For 6 crystals of space group Immm that contain sulfur, lattice parameter b, formation energy, density and lattice parameter a were computed with LDA, using VASP, and are collected below.

```
crystal   b (Å)  formation energy (eV/atom)  density (g/cm³)  a (Å)
K2PtS2     6.86                       -1.07             4.97   3.58
Zr2HfS6    6.13                       -1.44             5.30   4.35
Bi4Te3S3   6.10                       -0.07             7.97   4.05
Sb4Te3S3   5.93                        0.00             6.26   3.80
Ga4Te3S3   5.60                       -0.23             5.99   3.73
As4Te3S3   5.60                        0.10             5.94   4.09
```

For this set, lattice parameter b shows no obvious dependence on lattice parameter a. The largest lattice parameter a in the table belongs to Zr2HfS6 (4.35 Å), the smallest lattice parameter a to K2PtS2 (3.58 Å).